We calculated the density of states near the Fermi level, band gap and volume per atom of 7 crystals that contain selenium with vdW-DF-C09. The runs were done in SIESTA 5.4.2. The table below collects the results.

\begin{tabular}{lrrrr}
\hline
crystal & structure & DOS within 0.2 eV of the Fermi level (states/eV per atom) & band gap (eV) & volume per atom (Å³) \\
\hline
SnTeSe & P6\_3mc & 0.623 & 0.000 & 28.3 \\
HfWTe2Se2 & P-6m2 & 0.666 & 0.000 & 23.5 \\
Ti2TeSe2S & Cm & 0.298 & 0.000 & 21.9 \\
Cu3Se2 & P-42\_1m & 0.839 & 0.000 & 17.4 \\
NbSeS & R3m & 0.919 & 0.000 & 19.9 \\
NbCoSe4 & P-6m2 & 0.781 & 0.000 & 19.5 \\
TaSeS & P6\_3mc & 0.781 & 0.000 & 19.9 \\
\hline
\end{tabular}

SnTeSe has the largest volume per atom in the table, at 28.3 Å³. Cu3Se2 has the smallest, at 17.4 Å³. A higher density of states near the Fermi level usually goes with a smaller volume per atom in this set. NbSeS and NbCoSe4 run against this trend. NbSeS has the higher density of states near the Fermi level (0.919 states/eV per atom against 0.781 states/eV per atom). Yet its volume per atom is larger (19.9 Å³ against 19.5 Å³). The mean volume per atom is 24.6 Å³ over the 3 crystals that contain tellurium. It is 19.2 Å³ over the remaining crystals.